Films with (100) faces that contain molybdenum compared by mean nearest-neighbour distance and surface energy

The table lists the mean nearest-neighbour distance and surface energy of 8 films with (100) faces that contain molybdenum, all calculated with PBE in VASP 6.6.1.

```
crystal,crystal structure,film,mean nearest-neighbour distance (Å),surface energy (J/m²)
TiMoC(100),I-4m2,6.4 Å,2.0368,2.11
CrMoO4(100),Cmmm,9.7 Å,1.8917,1.14
CoNiCuMo(100),I-4m2,3.6 Å,2.3681,2.03
WMoSi4(100),C2/m,7.8 Å,2.5483,2.37
NbW2Mo2(100),C2/m,6.5 Å,2.6448,3.45
CoMo2S4(100),C2/m,11.3 Å,2.2803,2.27
IrMo(100),Pmma,6.7 Å,2.6607,2.60
TiMo3CN(100),Imm2,4.3 Å,2.1016,2.03
```

The highest surface energy belongs to NbW2Mo2(100) (3.45 J/m²) and the lowest to CrMoO4(100) (1.14 J/m²). On the whole, the surface energy is higher where the mean nearest-neighbour distance is larger, although the rule is not strict. CoNiCuMo(100) and TiMoC(100) provide a counterexample. The mean nearest-neighbour distance of CoNiCuMo(100) is larger (2.3681 Å against 2.0368 Å), but the surface energy of CoNiCuMo(100) is lower (2.03 J/m² against 2.11 J/m²).